Computed volume per atom and effective hole mass for crystals of space group P3m1

For 13 crystals of space group P3m1, we calculated volume per atom and effective hole mass with PBEsol in Quantum ESPRESSO 7.5. The results are in the table. Some of these crystals exist only on paper. The calculations do not show whether they can all be made.

| crystal | volume per atom (Å³) | hole mass (mₑ) |
|---|---|---|
| Mg4SiGeO8 | 10.8 | 3.6 |
| Sc2BN3 | 11.5 | 2.2 |
| GaBN2 | 8.6 | 0.7 |
| YAlIn2N4 | 14.8 | 0.7 |
| AlGa4InN6 | 11.9 | 0.6 |
| SiSnC2 | 13.1 | 0.5 |
| AlBP2 | 15.8 | 0.4 |
| MgCd2S3 | 24.0 | 0.4 |
| Zn4SeS3 | 19.9 | 0.4 |
| GaAlP2 | 20.2 | 0.3 |
| CaMg2AsP | 22.0 | 0.3 |
| GaBSbP | 18.9 | 0.2 |
| Zn3CdTe4 | 29.5 | 0.2 |

The largest volume per atom is found for Zn3CdTe4 (29.5 Å³), the smallest volume per atom for GaBN2 (8.6 Å³). A larger effective hole mass tends to go with a smaller volume per atom.

The trend fails for MgCd2S3 and GaBSbP. MgCd2S3 has the larger effective hole mass of the two, 0.4 mₑ against 0.2 mₑ. Still, its volume per atom is larger, at 24.0 Å³ against 18.9 Å³. The mean volume per atom is 11.7 Å³ for the 4 crystals that contain nitrogen and 19.4 Å³ for the rest.